### Crystals that contain tungsten: formation energy, minimum optical phonon frequency, density and maximum zone-centre phonon frequency without LO shift

Values of formation energy, minimum optical phonon frequency, density and maximum zone-centre phonon frequency without LO shift for 19 crystals that contain tungsten are given below. They were calculated with UPET at the PET-OMat-S level.

| crystal | formation energy (eV/atom) | min. optical phonon at Γ (cm⁻¹) | density (g/cm³) | max. phonon at Γ, no LO shift (cm⁻¹) |
|---|---|---|---|---|
| MnAl2W (P4/mmm) | -0.0610 | 137 | 8.4 | 353.5 |
| Ta2W3CN4 (Amm2) | -0.5832 | 77 | 15.3 | 680.5 |
| HfTaW2Si4 (Pm) | -0.2824 | 79 | 11.4 | 445.8 |
| Ti2Cu5AgW2 (P4mm) | 0.1233 | -68 | 10.2 | 275.3 |
| W3MoSi7Ge (Pm) | -0.3103 | 133 | 9.2 | 414.6 |
| NbCo4Ir2W (Amm2) | -0.2522 | 98 | 14.3 | 263.6 |
| Ta3Al2W3C4 (P-3m1) | -0.2692 | 45 | 12.7 | 687.8 |
| Cu5IrWMo (Amm2) | 0.2441 | 44 | 12.3 | 230.6 |
| TaNbW2 (Cmm2) | -0.0353 | 82 | 15.5 | 202.5 |
| Al5RhWMo (P4/mmm) | -0.1792 | 77 | 7.1 | 352.7 |
| NbW2C2N (P3m1) | -0.4405 | 136 | 12.8 | 719.6 |
| TaNbW (P3m1) | 0.3056 | 76 | 14.0 | 186.1 |
| VCo2WSi2 (Pmc2_1) | -0.5122 | 123 | 9.2 | 457.4 |
| W3Mo2Si10 (C2/m) | -0.3944 | 121 | 8.3 | 428.7 |
| NbWMo2 (C2/m) | -0.0559 | 139 | 11.8 | 265.5 |
| TiWC2 (P-6m2) | -0.3605 | 232 | 8.8 | 671.2 |
| NbWSi4 (Amm2) | -0.2022 | 93 | 7.4 | 373.6 |
| TiCrWN3 (P-3m1) | -0.7172 | 60 | 9.4 | 574.6 |
| HfWMo2N4 (P2/m) | -0.6727 | -127 | 12.0 | 572.4 |

In most cases, the crystal with the higher formation energy has the lower maximum zone-centre phonon frequency without LO shift. The tendency does not hold for Ta3Al2W3C4 and VCo2WSi2. Here Ta3Al2W3C4 has the higher formation energy, -0.2692 eV/atom against -0.5122 eV/atom, but a higher maximum zone-centre phonon frequency without LO shift, 687.8 cm⁻¹ against 457.4 cm⁻¹.

The mean formation energy is -0.6034 eV/atom for crystals that contain nitrogen, of which there are 4. For the rest it is -0.1495 eV/atom. TaNbW and TiCrWN3 mark the two ends of the formation energy range. The value is 0.3056 eV/atom for TaNbW and -0.7172 eV/atom for TiCrWN3.

Imaginary phonon frequencies are given as negative numbers in this table. Where one appears, the structure is not stable in this form.